### Band gap and minimum optical phonon frequency across crystals of space group R3c

This brief covers 14 crystals of space group R3c. The band gap and minimum optical phonon frequency in the table come from my PBE calculations in the unnamed code.

| crystal | band gap (eV) | min. optical phonon at Γ (cm⁻¹) |
|---|---|---|
| Ag3SbS3 | 0.94 | 14.6 |
| LiTaO3 | 3.80 | 134.0 |
| FeSbO3 | 0.96 | 47.7 |
| ScBiO3 | 3.12 | 72.2 |
| AlBiO3 | 2.89 | 77.0 |
| RuBiO3 | 0.00 | 73.5 |
| GaInO3 | 1.49 | 126.1 |
| LiNbO3 | 3.54 | 143.2 |
| LiTaS3 | 0.91 | 47.6 |
| AlGaO3 | 3.65 | 179.7 |
| LiNbS3 | 0.84 | 75.3 |
| NaNbS3 | 0.92 | 49.2 |
| ZnSnO3 | 1.10 | 98.9 |
| NaTaS3 | 1.05 | 56.6 |

For band gap, the range runs from 0.00 eV for RuBiO3 up to 3.80 eV for LiTaO3. I see a tendency for a higher minimum optical phonon frequency to go with a larger band gap. It is not without exceptions. RuBiO3 and Ag3SbS3 do not fit the tendency. With 73.5 cm⁻¹ against 14.6 cm⁻¹, RuBiO3 has the higher minimum optical phonon frequency, while its band gap of 0.00 eV is smaller than the 0.94 eV of Ag3SbS3. I find another exception in LiNbS3 and FeSbO3: LiNbS3 has the higher minimum optical phonon frequency of the two (75.3 cm⁻¹ versus 47.7 cm⁻¹) and still shows a smaller band gap (0.84 eV versus 0.96 eV). ScBiO3 and RuBiO3 have nearly the same minimum optical phonon frequency (72.2 cm⁻¹ and 73.5 cm⁻¹), but clearly different band gaps: 3.12 eV and 0.00 eV. Averaged over the 5 crystals that contain sulfur, the band gap is 0.93 eV, against 2.28 eV for the rest. PBE usually gives band gaps smaller than those measured.